## Calculated volume per atom and density for crystals of space group P-4m2

I calculated the volume per atom and density of 12 crystals of space group P-4m2 with PBE, using VASP 6.6.1, and the table lists the results. The mean atomic mass in the table is not a result of the calculations. It follows directly from the formula.

| crystal | volume per atom (Å³) | density (g/cm³) | mean atomic mass (u) |
|---|---|---|---|
| Pt3Ge2 | 17.0 | 14.26 | 146.1 |
| Ti4Bi2Te | 22.5 | 7.77 | 105.3 |
| In2SbN | 24.7 | 6.14 | 91.4 |
| B2SbI3 | 31.4 | 4.62 | 87.3 |
| Ga2SbAs | 26.9 | 5.19 | 84.0 |
| Zr2Si3 | 18.3 | 4.83 | 53.3 |
| Be2I | 18.5 | 4.33 | 48.3 |
| AlB3As4 | 16.8 | 4.44 | 44.9 |
| Be4Se3 | 16.6 | 3.90 | 39.0 |
| Zn2Si3N3 | 12.2 | 4.39 | 32.1 |
| Li3NbBe2P4 | 14.8 | 2.87 | 25.6 |
| Sc2H3F3 | 15.9 | 1.96 | 18.7 |

A higher mean atomic mass mostly goes with a higher density in this table. The density of B2SbI3 is lower than that of Ga2SbAs (4.62 g/cm³ against 5.19 g/cm³), even though B2SbI3 has the higher mean atomic mass (87.3 u against 84.0 u). Although the atoms of B2SbI3 are heavier than those of Ga2SbAs, each occupies 31.4 Å³ against 26.9 Å³. That is why B2SbI3 is the less dense crystal. The highest density in the table belongs to Pt3Ge2 (14.26 g/cm³), the lowest to Sc2H3F3 (1.96 g/cm³).